Computed density and lattice parameter a of crystals of space group R3 that contain oxygen

Calculated with PET-MAD-S 1.6 in UPET 0.3.1, the density and lattice parameter a of 12 crystals of space group R3 that contain oxygen are collected in the table below.

```
crystal     density (g/cm³)  a (Å)
Li2NbSbO6              5.18   5.13
AlGa3O6                5.89   4.93
Y2GaInO6               5.95   5.51
ScIn3O6                6.46   5.45
MgCdPb2O6              8.21   5.57
MgCdSn2O6              6.47   5.38
NaLiTaNbO6             5.86   5.33
Li7TaO6                4.22   5.51
MgCdGe2O6              5.99   5.04
NaTi2BiO6              5.98   5.46
Sc2AlBiO6              6.07   5.39
GaIn3O6                7.13   5.38
```

The largest lattice parameter a in the table belongs to MgCdPb2O6 (5.57 Å), the smallest to AlGa3O6 (4.93 Å). Density shows no clear dependence on lattice parameter a here. Lattice parameter a rises at each step along MgCdGe2O6 5.04 Å, MgCdSn2O6 5.38 Å, MgCdPb2O6 5.57 Å, where one element moves down its group.